## The band gaps of crystals of space group Cmc2_1

The following table holds results for 11 crystals of space group Cmc2_1, namely their band gaps. These were computed with PBE in the unnamed plane-wave code. Unlike the other columns, the mean atomic mass needs no calculation, since it is fixed by the formula alone.

\begin{tabular}{lrr}
\hline
crystal & band gap (eV) & mean atomic mass (u) \\
\hline
AlIn2As3 & 0.2 & 80.23 \\
Cd3SeS2 & 0.9 & 80.05 \\
SnBi2O5 & 1.7 & 77.08 \\
Al3BSb2 & 0.0 & 55.88 \\
WSi2C3 & 0.0 & 46.01 \\
Y2AlN3 & 1.9 & 41.14 \\
ScGa2N3 & 3.0 & 37.74 \\
ScAl2N3 & 3.0 & 23.49 \\
Si3N2 & 1.2 & 22.45 \\
AlN & 4.1 & 20.49 \\
SiC & 2.3 & 20.05 \\
\hline
\end{tabular}

Among the crystals, 5 contain nitrogen. Their mean band gap is 2.6 eV, compared with 0.8 eV for the remaining ones. Across most of the table, the crystals with a larger band gap are the ones with a lower mean atomic mass. This does not hold for Cd3SeS2 and WSi2C3. Although Cd3SeS2 has the larger band gap of the two (0.9 eV against 0.0 eV), its mean atomic mass is higher, at 80.05 u against 46.01 u.